# Calculated defect formation energy, density of states near the Fermi level and maximum shift of a host atom of germanium vacancies

This table gives calculated values of defect formation energy, density of states near the Fermi level and maximum shift of a host atom for 10 germanium vacancies. The calculations were done with PBEsol in VASP.

| crystal | crystal structure | defect | defect formation energy (eV) | DOS within 0.4 eV of the Fermi level (states/eV per atom) | max. shift of a host atom (Å) |
|---|---|---|---|---|---|
| Si3Ge3C2 | R3m | Ge vacancy (next to 1 C), cell of 31 atoms | -0.6 | 0.17 | 0.56 |
| Si5Ge6C | P3m1 | Ge vacancy (site 2 of 6), cell of 35 atoms | 1.9 | 0.20 | 0.50 |
| Pt2SiGe | Pmma | Ge vacancy, cell of 31 atoms | 0.8 | 0.20 | 0.15 |
| WSiGe | I4mm | Ge vacancy, cell of 26 atoms | 2.1 | 0.34 | 0.22 |
| GeSb2Se4 | R-3m | Ge vacancy, cell of 27 atoms | 1.0 | 0.39 | 0.63 |
| Ti4AlGeC2 | P-6m2 | Ge vacancy, cell of 31 atoms | 2.5 | 0.48 | 0.07 |
| MnAlGe | P4/nmm | Ge vacancy, cell of 23 atoms | 2.3 | 0.48 | 0.22 |
| Ti2SiGe | Pmmm | Ge vacancy, cell of 31 atoms | 2.3 | 0.72 | 0.07 |
| Cr6CdGe | Pm-3 | Ge vacancy, cell of 31 atoms | 3.5 | 0.78 | 0.10 |
| Cr2GeC | P6_3/mmc | Ge vacancy, cell of 31 atoms | 1.3 | 0.95 | 0.06 |

In most cases, a crystal whose maximum shift of a host atom is larger has a lower density of states near the Fermi level. Compare the Ge vacancy in GeSb2Se4 with the Ge vacancy in Pt2SiGe. Although the Ge vacancy in GeSb2Se4 has the larger maximum shift of a host atom of the two (0.63 Å and 0.15 Å), its density of states near the Fermi level of 0.39 states/eV per atom is higher than the 0.20 states/eV per atom of the Ge vacancy in Pt2SiGe. The maximum shift of a host atom ranges from 0.06 Å for the Ge vacancy in Cr2GeC up to 0.63 Å for the Ge vacancy in GeSb2Se4. The defect energies are for neutral defects, with atoms exchanged with the pure elements.